Elastic constant C33 and volume per atom of crystals of space group P6_3/mcm

This data set holds 7 crystals of space group P6_3/mcm with their elastic constant C33 and volume per atom, all calculated with PET-OMAD-S using UPET.

```
crystal,C33 (GPa),volume per atom (Å³)
Ta5C6,413,11.645
Ti2Nb3Si3,281,15.364
Zr3Nb2Al3,165,18.800
Ta5P6,150,16.146
Y5Bi3,110,28.069
Sr6GaP5,72,30.968
Sr6GaAs5,58,33.274
```

The highest elastic constant C33 in the table belonged to Ta5C6 (413 GPa), the lowest to Sr6GaAs5 (58 GPa). A higher elastic constant C33 tended to go with a smaller volume per atom in this table. An example that did not follow was Zr3Nb2Al3 against Ta5P6. The elastic constant C33 was 165 GPa for Zr3Nb2Al3 and 150 GPa for Ta5P6, yet the volume per atom of Zr3Nb2Al3 (18.800 Å³) was larger than that of Ta5P6 (16.146 Å³).